# A table of minimum direct gap and mean nearest-neighbour distance for crystals of space group R3m

In this example, VASP 6.6.1 and SCAN were used to calculate the minimum direct gap and mean nearest-neighbour distance for 15 crystals of space group R3m, and the results are collected in the table below.

| crystal | minimum direct gap (eV) | mean nearest-neighbour distance (Å) |
|---|---|---|
| Al2O3 | 5.1 | 1.8603 |
| ScAlO3 | 4.9 | 1.9078 |
| AlBN2 | 4.6 | 1.6403 |
| LuAlO3 | 4.5 | 1.9186 |
| Mg2SeS | 3.4 | 2.4753 |
| AlInO3 | 3.1 | 1.9318 |
| B5As4P | 2.9 | 2.0288 |
| GaAlP2 | 2.2 | 2.3614 |
| YAlAsP | 2.0 | 2.4816 |
| AlBP2 | 1.9 | 2.0784 |
| Mg2Cd2Te3Se | 1.1 | 2.7191 |
| Tl3AsSe3 | 1.0 | 2.7174 |
| AlInAs2 | 0.9 | 2.4961 |
| AlBAs2 | 0.9 | 2.1799 |
| ZnAlSbS | 0.2 | 2.4147 |

As a general pattern, the minimum direct gap tends to be smaller where the mean nearest-neighbour distance is larger. Some crystals may not follow it. Exceptions do occur, such as Mg2SeS compared with AlBP2. With 2.4753 Å against 2.0784 Å, Mg2SeS has the larger mean nearest-neighbour distance, but its minimum direct gap (3.4 eV) is larger than that of AlBP2 (1.9 eV). Look at Mg2SeS next to AlInAs2. Both have about the same mean nearest-neighbour distance (2.4753 Å against 2.4961 Å), but the minimum direct gap is 3.4 eV for Mg2SeS and 0.9 eV for AlInAs2. If we average separately, the 4 crystals that contain oxygen reach a mean minimum direct gap of 4.4 eV, and the rest reach 1.9 eV. The largest minimum direct gap belongs to Al2O3, at 5.1 eV. At the other end sits ZnAlSbS, whose minimum direct gap of 0.2 eV is the smallest in the table.